Calculated surface energy and work function of films with (010) faces that contain platinum

For 11 films with (010) faces that contain platinum, we collect here the surface energy and work function as calculated with PBEsol using Quantum ESPRESSO.

```
crystal	crystal structure	film	surface energy (J/m²)	work function (eV)
PdPtTe4(010)	C2/m	8.1 Å	0.84	4.805
Pt3TeSe4S(010)	Cm	7.6 Å	1.04	5.012
La2Al6AuPt(010)	Cm	6.5 Å	1.45	4.010
NiPtGe2(010)	P2_1/m	7.2 Å	1.55	4.752
YZrPt2(010)	Amm2	3.5 Å	1.56	2.927
Pt2Si(010)	Pnma	3.6 Å	1.72	5.235
Cu5Pt(010)	Cmmm	21.5 Å	1.91	4.682
Pt2SiGe(010)	Pmc2_1	12.0 Å	1.96	4.729
Pt3Ge(010)	C2/m	11.7 Å	2.06	5.348
TaAl2Pt(010)	Pmc2_1	17.0 Å	2.50	4.126
PtRu5(010)	Pmmn	19.3 Å	3.34	5.315
```

The surface energy spans from 0.84 J/m² for PdPtTe4(010) up to 3.34 J/m² for PtRu5(010). We find no consistent pattern linking the work function to the surface energy in this table. The work function of PdPtTe4(010), 4.805 eV, is close to that of Pt2SiGe(010), 4.729 eV. Their surface energy values, however, are clearly apart (0.84 J/m² for PdPtTe4(010) and 1.96 J/m² for Pt2SiGe(010)).